**Calculated density and density of states near the Fermi level of crystals that contain nickel**

We ran TPSS calculations in VASP 6.6.1 for 18 crystals that contain nickel and report their density and density of states near the Fermi level in the following table. The mean atomic mass is not a result of the calculations. It follows directly from the formula.

| crystal | density (g/cm³) | mean atomic mass (u) | DOS within 0.2 eV of the Fermi level (states/eV per atom) |
|---|---|---|---|
| NiS (NiAs type) | 5.686 | 45 | 0.648 |
| Ni3S2 (R32) | 6.024 | 48 | 0.413 |
| CoNiIrSi6 (I4mm) | 6.500 | 53 | 0.283 |
| CoNiSi2 (Pmm2) | 6.503 | 43 | 0.308 |
| NiSb (zinc blende) | 6.611 | 90 | 0.816 |
| NiSb (P6_3/mmc) | 7.197 | 90 | 0.702 |
| Al3NiPt (P3m1) | 7.463 | 67 | 0.216 |
| FeNiP (P-62m) | 7.540 | 49 | 0.571 |
| NiPdSiGe (Pmn2_1) | 7.841 | 66 | 0.258 |
| CoNiSiGe (P2_1) | 7.900 | 55 | 0.435 |
| FeCo2NiB2 (Fmm2) | 8.129 | 42 | 0.947 |
| NiPd3Si2Ge2 (Pm) | 8.146 | 72 | 0.274 |
| TiNi3 (Cu3Au type) | 8.161 | 56 | 0.499 |
| NiPdP (P-62m) | 8.725 | 65 | 0.622 |
| Al4NiPt3 (R3) | 11.071 | 94 | 0.198 |
| NiBi (NiAs type) | 11.546 | 134 | 0.640 |
| NiRu5 (P-6m2) | 11.902 | 94 | 0.966 |
| NiAu (CsCl type) | 15.270 | 128 | 1.285 |

In this table, the density of states near the Fermi level and the density show no clear relation. Compare NiS (density of states near the Fermi level 0.648 states/eV per atom, density 5.686 g/cm³) with NiBi (density of states near the Fermi level 0.640 states/eV per atom, density 11.546 g/cm³): close in the first, clearly apart in the second.

Whether all of these crystals can be made is not something these calculations answer. Some of them exist only on paper.